Crystals that contain scandium, minimum direct gaps

Table of minimum direct gaps, calculated with B3LYP in VASP 6.6.1, covering 14 crystals that contain scandium. The crystal structures used here come from relaxations done with PBEsol. The mean atomic mass needs no calculation beyond the formula.

| crystal | structure | mean atomic mass (u) | minimum direct gap (eV) |
|---|---|---|---|
| NaScF4 | R-3m | 24.0 | 8.905 |
| ScGaSi2O7 | C2 | 25.7 | 6.368 |
| Sc2O3 | R-3c | 27.6 | 6.417 |
| ScAlGa2O6 | R3 | 30.7 | 6.393 |
| ScGaO3 | P6_3/mmc | 32.5 | 5.129 |
| Y2ScAlO6 | R3 | 34.6 | 6.789 |
| Y2Sc3GaN6 | P3m1 | 38.9 | 2.586 |
| Sc5In2N7 | C2/m | 39.5 | 2.375 |
| ScAlIn2O6 | P-6m2 | 39.8 | 4.501 |
| YScGaN3 | P3m1 | 40.9 | 3.402 |
| ScGa2InN4 | P-42m | 44.4 | 3.466 |
| La2ScAlO6 | Fm-3m | 44.6 | 5.056 |
| LaScO3 | P-6m2 | 46.4 | 3.768 |
| MgScSe2I | P2/m | 70.8 | 2.546 |

Most crystals with a larger minimum direct gap have a lower mean atomic mass, but the trend is not strict. Compare La2ScAlO6 with Y2Sc3GaN6: La2ScAlO6 has the larger minimum direct gap (5.056 eV against 2.586 eV) but the higher mean atomic mass (44.6 u against 38.9 u). Range of minimum direct gap: from 2.375 eV for Sc5In2N7 up to 8.905 eV for NaScF4.